Below are the minimum direct gaps of 13 crystals of space group P-3m1. We calculated them with revPBE, using FLEUR. The calculations used structures already relaxed with a different method, PBE. Mean atomic mass comes from the chemical formula alone. No calculation was needed for it.

```
crystal    minimum direct gap (eV)  mean atomic mass (u)
LaYAl2O6                      3.75                    38
AlInCu2O4                     1.25                    42
Si2Ge                         1.15                    43
Y2O3                          4.51                    45
Zr2HfO6                       3.73                    51
Ce2ZrO6                       1.80                    52
Sb2O3                         0.81                    58
La2O3                         4.05                    65
BaMg2As2                      1.47                    67
Pb6SeS5                       0.55                   124
NaAu3Se2                      1.30                   129
RbAu3Se2                      2.09                   139
CsAu3Se2                      2.52                   147
```

Y2O3 has the largest minimum direct gap in the table, at 4.51 eV. Pb6SeS5 has the smallest minimum direct gap, at 0.55 eV. The mean atomic mass says little about the minimum direct gap here. The two do not follow each other in any clear way.